# Crystals that contain selenium: minimum direct gap, effective electron mass and effective hole mass

Using mBJ in VASP, minimum direct gap, effective electron mass and effective hole mass were calculated for 7 crystals that contain selenium, and the table gives the results. The crystal structures were relaxed beforehand with another method, LDA.

```
crystal          minimum direct gap (eV)  electron mass (mₑ)  hole mass (mₑ)
Hg3SeS2 (P3m1)                       0.3                 0.1            0.15
Zn3Te2Se (P3m1)                      2.0                 0.2            0.33
MgZn2Se3 (Imm2)                      3.3                 0.2            0.49
Mg3Te2Se (P3m1)                      3.1                 0.3            0.60
Pb4Se3S (Imm2)                       1.7                 0.3            0.28
LiAlSe2 (R-3m)                       2.8                 0.4            0.55
HfHg2Se4 (I-4)                       2.0                 0.5            1.00
```

With 1.00 mₑ, HfHg2Se4 has the largest effective hole mass in the table, while Hg3SeS2 has the smallest, 0.15 mₑ. In most cases, the effective hole mass is larger where the effective electron mass is larger. Compare Pb4Se3S with MgZn2Se3: Pb4Se3S has the larger effective electron mass, 0.3 mₑ against 0.2 mₑ, and still its effective hole mass (0.28 mₑ) is smaller than that of MgZn2Se3 (0.49 mₑ).